For 19 crystals of three elements I calculated density and mean nearest-neighbour distance with PBE+D3(BJ). The runs were done in the unnamed code, and the results are in the table. Unlike the other columns, mean atomic mass follows from the formula and was not calculated.

```
crystal    structure  density (g/cm³)  mean nearest-neighbour distance (Å)  mean atomic mass (u)
AlB5P6          Amm2             2.26                               1.8826                  22.2
SiGeS4          Pbcm             2.57                               2.1943                  38.2
Sn2PbO3       P2_1/m             7.40                               2.2303                  82.1
Nb2Br3Cl5         P1             3.81                               2.4386                  60.3
WSeS             R3m             8.82                               2.4515                  98.3
Ga4TeSe3        P3m1             5.17                               2.4857                  80.4
NbSeS            R3m             5.72                               2.5073                  68.0
NbSeS          P-6m2             5.65                               2.5192                  68.0
NbSnS4         P-3m1             4.61                               2.5223                  56.6
TlAuS2          P3m1             7.63                               2.5257                 116.4
HfPtSe4        P-3m1             8.51                               2.5931                 114.9
CaMgCl4        P-3m1             2.30                               2.6271                  34.4
In4Se3S          R3m             5.30                               2.6304                  91.0
SnSeS          P-6m2             5.56                               2.7255                  76.6
Ta3VTe8         P3m1             8.95                               2.7598                 134.5
MgCd5Te6        P3m1             5.45                               2.8111                 112.7
InAgBr4         P3m1             5.49                               2.8248                  90.4
ScInTe3           Cm             6.04                               2.8761                 108.5
BaZrTe6         Amm2             6.81                               3.0846                 124.3
```

Sorting by mean atomic mass roughly sorts by density as well, with a higher mean atomic mass usually meaning a higher density. The tendency breaks for In4Se3S and NbSeS (R3m). Although the mean atomic mass of In4Se3S (91.0 u) is higher than that of NbSeS (R3m) (68.0 u), the density of In4Se3S (5.30 g/cm³) is lower than that of NbSeS (R3m) (5.72 g/cm³). Why is In4Se3S less dense than NbSeS (R3m) with heavier atoms? The volume per atom is 28.54 Å³ for In4Se3S and 19.73 Å³ for NbSeS (R3m), and density is mean atomic mass over that volume. The volume term wins. With mean atomic mass at 114.9 u and 112.7 u, HfPtSe4 and MgCd5Te6 are almost equal there, yet their density differs: 8.51 g/cm³ against 5.45 g/cm³. Density ranges from 2.26 g/cm³ for AlB5P6 to 8.95 g/cm³ for Ta3VTe8.